The table lists electron affinity, minimum direct gap and ionisation energy for 9 single layers, calculated with HSE06@PBE in GPAW. Before the calculations, each structure was relaxed using PBE.

```
crystal,electron affinity (eV),minimum direct gap (eV),ionisation energy (eV)
PbBr2,4.1,4.032,7.6
BAs,3.9,1.197,5.1
PbPS3,3.8,2.946,6.6
Al6Se5S,3.6,2.766,6.4
AlAs,3.6,3.076,5.7
SnS,3.0,2.102,5.0
InI,2.6,2.723,5.3
InBr,2.5,3.092,5.5
InCl,2.3,3.536,5.8
```

PbBr2 has the largest minimum direct gap in the table, 4.032 eV, and BAs the smallest, 1.197 eV. Crystals with a larger minimum direct gap mostly have a higher ionisation energy as well. Counterexample: InBr, minimum direct gap 3.092 eV, ionisation energy 5.5 eV, against Al6Se5S, minimum direct gap 2.766 eV, ionisation energy 6.4 eV. The minimum direct gap is larger for InBr, the ionisation energy lower.